### Calculated energy above the bulk and ionisation energy for sheets that contain tellurium

Below, the energy above the bulk and ionisation energy are listed for 7 sheets that contain tellurium. These values were obtained from calculations with r2SCAN+D3(BJ) in GPAW 26.7.0.

```json
[
  {"crystal": "Hg4TeSO8", "form": "single layer", "energy above the bulk (J/m²)": 0.53, "ionisation energy (eV)": 7.2},
  {"crystal": "Sb2Te2Se", "form": "single layer", "energy above the bulk (J/m²)": 0.31, "ionisation energy (eV)": 5.2},
  {"crystal": "Al2GaTe3", "form": "2 layers", "energy above the bulk (J/m²)": 0.24, "ionisation energy (eV)": 5.2},
  {"crystal": "MoTe4Br", "form": "2 layers", "energy above the bulk (J/m²)": 0.34, "ionisation energy (eV)": 5.1},
  {"crystal": "SiSbTe3", "form": "single layer", "energy above the bulk (J/m²)": 0.29, "ionisation energy (eV)": 5.1},
  {"crystal": "HfTeS", "form": "2 layers", "energy above the bulk (J/m²)": 0.29, "ionisation energy (eV)": 5.1},
  {"crystal": "As2Te3", "form": "single layer", "energy above the bulk (J/m²)": 0.41, "ionisation energy (eV)": 4.8}
]
```

The energy above the bulk ranges from 0.24 J/m² for Al2GaTe3 to 0.53 J/m² for Hg4TeSO8. When the crystals are compared by ionisation energy and by energy above the bulk, no clear connection between the two is found.